## Calculated lattice parameter a and formation energy for crystals of space group P3m1 that contain sulfur

Here are 17 crystals of space group P3m1 that contain sulfur, each with its lattice parameter a and formation energy as calculated by optB88-vdW. The calculations were run in CP2K.

| crystal | a (Å) | formation energy (eV/atom) |
|---|---|---|
| Re2Te3S | 3.561 | 0.1581 |
| Hg6Te3Se2S | 4.564 | -0.1436 |
| GeSnSeS3 | 3.657 | -0.2919 |
| HfWTe3S | 3.673 | -0.6398 |
| ZnPbS2 | 3.971 | -0.6844 |
| NbWSe3S | 3.379 | -0.7905 |
| Nb4TeSe4S3 | 3.476 | -0.9487 |
| TiWSeS3 | 3.301 | -1.1059 |
| Zr2WSnS8 | 3.591 | -1.1841 |
| TiNbSeS3 | 3.395 | -1.2465 |
| Hf2TeSe2S | 3.778 | -1.4052 |
| Hf2TeSeS2 | 3.745 | -1.5111 |
| BaTiS3 | 4.381 | -1.5957 |
| ZrHfTi2S8 | 3.551 | -1.6866 |
| Hf2SeS3 | 3.667 | -1.7684 |
| BaHfS3 | 4.487 | -1.8539 |
| BaZrS3 | 4.530 | -1.8705 |

No crystal here exceeds Hg6Te3Se2S in lattice parameter a, which reaches 4.564 Å, and none falls below TiWSeS3, at 3.301 Å. In this table, the formation energy and the lattice parameter a show no clear relation to each other.